# Calculated minimum direct gaps of crystals of two elements

For 8 crystals of two elements, the minimum direct gaps were calculated with PW91, using GPAW, and are listed below. The structures used here come from a prior relaxation with PBE. The calculations do not determine the mean atomic mass, which the formula gives.

```
crystal	structure	minimum direct gap (eV)	mean atomic mass (u)
HfC	P6_3mc	0.87	95.3
In2O3	R-3c	0.98	55.5
Hf3N4	I-43d	1.04	84.5
Ta2O5	Cmmm	2.55	63.1
TiO2	Pbcn	2.64	26.6
Si3N4	P6_3/m	4.46	20.0
MgO	rock salt	4.51	20.2
SiO2	P4_12_12	5.99	20.0
```

In the table, the minimum direct gap of SiO2 (5.99 eV) is the largest, and that of HfC (0.87 eV) the smallest. In most cases, a larger minimum direct gap goes with a lower mean atomic mass. Hf3N4 and In2O3 depart from this tendency. The minimum direct gap of Hf3N4 is larger (1.04 eV against 0.98 eV), but its mean atomic mass is higher (84.5 u against 55.5 u).